Calculated density of states near the Fermi level, density and mean nearest-neighbour distance of crystals that contain bismuth

The following table summarizes the density of states near the Fermi level, density and mean nearest-neighbour distance of 8 crystals that contain bismuth, as calculated with the unnamed plane-wave code at the r2SCAN+D3(BJ) level. The mean atomic mass in the table is not a result of the calculations but follows directly from the chemical formula.

| crystal | structure | DOS within 0.2 eV of the Fermi level (states/eV per atom) | density (g/cm³) | mean nearest-neighbour distance (Å) | mean atomic mass (u) |
|---|---|---|---|---|---|
| AuSn2Bi2 | C222 | 0.5 | 10.3 | 2.9425 | 170.5 |
| BiI | rock salt | 0.8 | 7.5 | 3.3350 | 167.9 |
| MgHgBi | half-Heusler | 0.6 | 8.6 | 3.0029 | 144.6 |
| K3Au3Bi2 | P-6m2 | 0.3 | 8.1 | 3.0142 | 140.8 |
| In4BiSb3 | I4mm | 0.3 | 7.3 | 2.9879 | 129.2 |
| ScTaBi2Cl2 | P2/m | 0.4 | 7.9 | 2.6588 | 119.1 |
| Al4BiSb3 | I4mm | 0.1 | 5.0 | 2.7535 | 85.3 |
| LiMgBi | half-Heusler | 0.2 | 6.0 | 2.7883 | 80.1 |

The lowest density of states near the Fermi level is obtained for Al4BiSb3, with 0.1 states/eV per atom, and the highest for BiI, with 0.8 states/eV per atom. In most cases, the mean atomic mass is higher where the density of states near the Fermi level is higher. A deviation is observed for ScTaBi2Cl2 compared with K3Au3Bi2. Its density of states near the Fermi level is higher (0.4 states/eV per atom against 0.3 states/eV per atom), but its mean atomic mass (119.1 u) is lower than that of K3Au3Bi2 (140.8 u).